For this screening we calculated the maximum atomic spin moment, change in volume per atom, gap between filled and empty levels and distance to the site's neighbours of 14 vanadium-doped crystals using r2SCAN+D3(BJ) as implemented in the unnamed plane-wave code, and the results are collected in the table.

| crystal | crystal structure | defect | max. spin moment of an atom (μB) | change in volume (%) | gap between filled and empty levels (eV) | mean distance to neighbours (Å) |
|---|---|---|---|---|---|---|
| Ge3N4 | P31c | V-doped, cell of 28 atoms | 0.80 | 0.801 | 0.4 | 1.85 |
| SiO2 | rutile | V-doped, cell of 48 atoms | 0.86 | 1.547 | 1.3 | 1.88 |
| GeO2 | rutile | V-doped, cell of 24 atoms | 0.87 | 0.682 | 1.2 | 1.91 |
| HfTiO4 | I-4m2 | V-doped, cell of 30 atoms | 0.83 | −0.490 | 0.0 | 1.95 |
| GaN | zinc blende | V-doped, cell of 32 atoms | 1.57 | 0.497 | 0.6 | 1.97 |
| Ba2ZrO4 | I4/mmm | V-doped, cell of 35 atoms | 0.83 | −2.335 | 1.1 | 1.97 |
| ZrSiO4 | I4_1/amd | V-doped, cell of 48 atoms | 0.96 | −1.550 | 1.4 | 2.11 |
| MgO | rock salt | V-doped, cell of 54 atoms | 2.36 | 0.357 | 2.2 | 2.13 |
| SiS2 | Ibam | V-doped, cell of 36 atoms | 0.98 | 0.082 | 1.0 | 2.21 |
| SiSe2 | Ibam | V-doped, cell of 36 atoms | 1.11 | −0.179 | 1.0 | 2.34 |
| ZrHf3Se3S5 | Cm | V-doped, cell of 24 atoms | 1.27 | −2.164 | 0.0 | 2.49 |
| ZrSnSe2S2 | P3m1 | V-doped, cell of 24 atoms | 1.09 | −2.058 | 0.0 | 2.49 |
| InSe | R3m | V-doped, cell of 28 atoms | 3.25 | −4.168 | 0.3 | 2.83 |
| CdTe | P3_121 | V-doped, cell of 24 atoms | 2.74 | −3.653 | 0.9 | 2.88 |

The maximum atomic spin moment and the distance to the site's neighbours follow each other fairly well. A larger maximum atomic spin moment usually means a larger distance to the site's neighbours. An exception to this trend shows up with V-doped GaN and V-doped SiS2. Although V-doped GaN has the larger maximum atomic spin moment of the two (1.57 μB against 0.98 μB), its distance to the site's neighbours is smaller, at 1.97 Å against 2.21 Å. V-doped InSe stands out with the largest maximum atomic spin moment in the table (3.25 μB), and V-doped Ge3N4 has the smallest maximum atomic spin moment (0.80 μB).